**Computed mean nearest-neighbour distance, Young's modulus, elastic constant C33 and longitudinal speed of sound of crystals of space group R-3m**

Below are 10 crystals of space group R-3m with their mean nearest-neighbour distance, Young's modulus, elastic constant C33 and longitudinal speed of sound. The values were calculated with SevenNet-l3i5, using SevenNet.

| crystal | mean nearest-neighbour distance (Å) | Young's modulus (GPa) | C33 (GPa) | longitudinal speed of sound (km/s) |
|---|---|---|---|---|
| Co2Ni2Pd | 2.4780 | 212.55 | 360.30 | 5.6 |
| Nb2W3 | 2.7748 | 158.05 | 326.14 | 4.7 |
| Co2Cu3 | 2.4882 | 132.38 | 319.46 | 5.3 |
| Cu3Ru2 | 2.5860 | 133.91 | 274.40 | 4.9 |
| Hf8C5 | 2.2727 | 219.40 | 272.66 | 4.8 |
| Zr2CO | 2.3176 | 208.56 | 265.88 | 6.7 |
| NbCrN2 | 2.0854 | 133.31 | 260.62 | 6.2 |
| EuAgO2 | 2.1378 | 61.55 | 201.68 | 4.3 |
| BaPbF4 | 2.6176 | 63.43 | 93.18 | 3.9 |
| Na4LiF5 | 2.2796 | 65.43 | 87.11 | 5.5 |

The Young's modulus is highest for Hf8C5 (219.40 GPa) and lowest for EuAgO2 (61.55 GPa). Crystals with a higher elastic constant C33 mostly have a higher Young's modulus as well, though not without exceptions. Compare Nb2W3 with Hf8C5: elastic constant C33 326.14 GPa against 272.66 GPa, Young's modulus 158.05 GPa against 219.40 GPa. The elastic constant C33 of Nb2W3 is higher, and still its Young's modulus is lower. Cu3Ru2 and Hf8C5 show that a similar elastic constant C33 need not mean a similar Young's modulus: 274.40 GPa and 272.66 GPa, but 133.91 GPa and 219.40 GPa.